## Calculated quasiparticle mass enhancement, Sommerfeld coefficient and maximum lasting d-shell moment, elemental crystals

The following table holds quasiparticle mass enhancement, Sommerfeld coefficient and maximum lasting d-shell moment of 19 elemental crystals, as computed with PBEsol+DMFT in w2dynamics. We take structures that were relaxed beforehand with r2SCAN, not with the method of these calculations. DMFT describes the paramagnet at 600 K.

```
crystal	structure	mass enhancement	Sommerfeld coefficient γ (mJ/(K²·mol of atoms))	max. lasting moment of a d shell (μB)
Co	fcc	2.2	13.011	0.73
Rh	bcc	1.4	10.637	0.29
Pd	R-3m	1.3	8.053	0.14
Pd	hcp	1.3	7.777	0.14
Pd	P6_3/mmc	1.3	7.604	0.14
Ti	bcc	1.3	7.035	0.36
Ru	bcc	1.5	6.558	0.37
V	bcc	1.4	5.606	0.34
Rh	hcp	1.3	4.723	0.17
Rh	P6_3/mmc	1.2	3.924	0.14
Nb	hcp	1.1	3.778	0.13
Pd	bcc	1.2	3.579	0.09
Ti	Ibam	1.2	3.440	0.15
Ru	fcc	1.2	3.147	0.14
Mo	Ibam	1.1	3.109	0.13
Nb	Fd-3m	1.1	2.411	0.12
Ru	Fmm2	1.2	2.176	0.10
Cr	bcc	1.2	1.904	0.08
Mo	Fddd	1.1	1.796	0.03
```

- Co has the largest maximum lasting d-shell moment in the table, at 0.73 μB, and Mo (Fddd) the smallest, at 0.03 μB.
- The table shows the maximum lasting d-shell moment mostly following the quasiparticle mass enhancement: larger quasiparticle mass enhancement, larger maximum lasting d-shell moment.
- Cr and Nb (hcp) do not fit the tendency. With the larger quasiparticle mass enhancement (1.2 against 1.1), Cr still has the smaller maximum lasting d-shell moment (0.08 μB against 0.13 μB).